This table covers 8 films with (100) faces that contain nitrogen. The columns give band gap and electron affinity, calculated with PBE in SIESTA. Before these calculations, the structures had been relaxed with PBEsol.

| crystal | crystal structure | film | band gap (eV) | electron affinity (eV) |
|---|---|---|---|---|
| ZnSiN2(100) | Pna2_1 | 13.1 Å | 2.19 | 3.271 |
| NaScZn4N4(100) | P2/m | 17.3 Å | 1.07 | 2.306 |
| ZnGeN2(100) | Pna2_1 | 10.9 Å | 1.23 | 4.017 |
| Mg2SiSnN4(100) | I-4 | 4.7 Å | 0.90 | 3.339 |
| CsCNO(100) | Pnma | 7.8 Å | 4.86 | 0.673 |
| AlGa2As2N(100) | Imm2 | 3.7 Å | 0.45 | 4.296 |
| AlGa4N5(100) | I-4 | 3.5 Å | 1.06 | 4.074 |
| Ga2PN(100) | Pmn2_1 | 5.2 Å | 1.57 | 3.875 |

A larger electron affinity mostly goes with a smaller band gap. ZnGeN2(100) does not follow this. Its electron affinity is larger than that of Mg2SiSnN4(100), 4.017 eV against 3.339 eV. Yet its band gap is larger: 1.23 eV against 0.90 eV. CsCNO(100) has the largest band gap in the table, 4.86 eV. The smallest band gap belongs to AlGa2As2N(100), with 0.45 eV.